# Computed elastic constant C44 and transverse speed of sound for crystals that contain silicon

All values below are calculated results, not measurements: elastic constant C44 and transverse speed of sound of 15 crystals that contain silicon, obtained with PBEsol using Quantum ESPRESSO 7.5.

\begin{tabular}{lrrr}
\hline
crystal & structure & C44 (GPa) & transverse speed of sound (km/s) \\
\hline
SiO2 & rutile & 239 & 7.04 \\
HfSi5N8 & F-43m & 187 & 5.04 \\
FeSi & P2\_13 & 167 & 4.86 \\
TaSiC2 & R-3m & 141 & 4.30 \\
CoSi & P2\_13 & 130 & 4.31 \\
HfSiO4 & I4\_1/amd & 110 & 3.96 \\
Co3IrSi4 & R3 & 106 & 3.48 \\
WSi2C3 & I-4m2 & 86 & 3.58 \\
NiSi2 & fluorite & 75 & 3.26 \\
SiO2 & P4\_32\_12 & 70 & 4.18 \\
CaLi2SiO4 & I-42m & 67 & 4.33 \\
TiSi2C3 & I-4m2 & 66 & 4.86 \\
Si2GeSn & P-4m2 & 56 & 3.26 \\
HfCoSi & half-Heusler & 39 & 2.33 \\
Sr2Si & antifluorite & 14 & 2.40 \\
\hline
\end{tabular}

Sorting by elastic constant C44 roughly sorts by transverse speed of sound as well, with a higher elastic constant C44 usually meaning a higher transverse speed of sound. HfSiO4 and TiSi2C3 do not fit the tendency. The elastic constant C44 of HfSiO4 is higher (110 GPa against 66 GPa), while its transverse speed of sound is lower (3.96 km/s against 4.86 km/s). The highest elastic constant C44 in the table belongs to SiO2 (rutile) (239 GPa), the lowest to Sr2Si (14 GPa).